I calculated the density, band gap and mean nearest-neighbour distance of 13 crystals of space group P-3m1 that contain sulfur with rev-vdW-DF2, using Quantum ESPRESSO, and collected the results in the table below. Unlike the other columns, the mean atomic mass needs no calculation beyond the formula.

| crystal | density (g/cm³) | band gap (eV) | mean atomic mass (u) | mean nearest-neighbour distance (Å) |
|---|---|---|---|---|
| Mg2Al2Te2S3 | 3.468 | 2.0 | 50.4 | 2.439 |
| GeBi4Te6S | 7.300 | 0.4 | 142.2 | 3.042 |
| GeAs4Te6S | 6.032 | 0.3 | 97.5 | 2.846 |
| MoSeS | 6.024 | 0.0 | 69.0 | 2.467 |
| Sb4SeS | 6.003 | 0.0 | 99.7 | 2.865 |
| In4GeTe6S | 6.228 | 0.0 | 110.8 | 2.910 |
| Mo4SeS | 8.471 | 0.0 | 82.5 | 2.533 |
| As4SeS | 5.251 | 0.0 | 68.5 | 2.580 |
| BiS | 7.306 | 0.0 | 120.5 | 2.844 |
| Bi4SeS | 8.711 | 0.0 | 157.8 | 2.991 |
| Ga2Pb2S5 | 6.023 | 0.0 | 79.3 | 2.650 |
| ReSeS | 8.829 | 0.0 | 99.1 | 2.438 |
| TiTaS4 | 5.217 | 0.0 | 59.5 | 2.447 |

On the whole, a higher mean atomic mass goes with a larger mean nearest-neighbour distance in this table. ReSeS has a higher mean atomic mass than As4SeS (99.1 u against 68.5 u), yet its mean nearest-neighbour distance is smaller (2.438 Å against 2.580 Å). Of all the crystals here, GeBi4Te6S has the largest mean nearest-neighbour distance (3.042 Å) and ReSeS the smallest mean nearest-neighbour distance (2.438 Å). In the series As4SeS 2.580 Å, Sb4SeS 2.865 Å, Bi4SeS 2.991 Å, only one element changes, moving down a group of the periodic table, and the mean nearest-neighbour distance rises at every step.